How crystals that contain lutetium differ in minimum direct gaps

Calculations with r2SCAN in VASP give the minimum direct gaps of 9 crystals that contain lutetium, collected in the table below. Before these calculations, the crystal structures had been relaxed with PBE. No calculation was needed for the mean atomic mass, which the formula determines.

| crystal | mean atomic mass (u) | minimum direct gap (eV) |
|---|---|---|
| LuTaO4 (P2/c) | 70.0 | 4.972 |
| LuInO3 (P3m1) | 67.6 | 2.292 |
| LaLuTa2O8 (P2) | 67.0 | 4.622 |
| LuYTa2O8 (P2) | 62.8 | 4.906 |
| Lu2SiGeO7 (Pm) | 51.1 | 4.632 |
| LaLuAl2O6 (R32) | 46.4 | 5.555 |
| LuYAl2O6 (Pmma) | 41.4 | 5.094 |
| LuYAl2O6 (Pm) | 41.4 | 4.514 |
| LuScAl2O6 (P-3m1) | 37.0 | 4.868 |

Looking at minimum direct gap alone, LaLuAl2O6 leads with 5.555 eV, and LuInO3 trails with 2.292 eV. Whatever connection there may be between mean atomic mass and minimum direct gap, it does not show up in these numbers. Although LuInO3 and LaLuTa2O8 share nearly the same mean atomic mass (67.6 u and 67.0 u), they differ clearly in minimum direct gap, with 2.292 eV and 4.622 eV.